Calculated density and volume per atom of 7 crystals that contain aluminium. Method PBE, program CP2K. The mean atomic mass is not calculated but taken from the formula.

```
crystal     structure  density (g/cm³)  mean atomic mass (u)  volume per atom (Å³)
ScAl3C3      P6_3/mmc              3.3                 23.13                 11.63
Al4SbAs2P          Pm              3.5                 51.31                 24.50
AlGaPN             Cm              3.8                 35.42                 15.50
Li2AlCoO4        C2/m              4.1                 20.47                  8.26
YAlN2          P4/mmm              4.9                 35.98                 12.30
Al8NiCuW2      P4/mmm              5.5                 58.81                 17.76
Al8Ni2PtRu         C2              5.7                 52.45                 15.30
```

Al4SbAs2P tops the table in volume per atom with 24.50 Å³, and Li2AlCoO4 comes last with 8.26 Å³. Mostly, a crystal with a larger volume per atom also has a higher mean atomic mass.

An exception is Al4SbAs2P: its volume per atom is larger than that of Al8NiCuW2 (24.50 Å³ against 17.76 Å³), yet its mean atomic mass is lower (51.31 u against 58.81 u). AlGaPN and Al8Ni2PtRu have nearly the same volume per atom (15.50 Å³, 15.30 Å³) but clearly different mean atomic mass (35.42 u, 52.45 u).

Densities here are likely slightly too low, since PBE usually overestimates volumes slightly.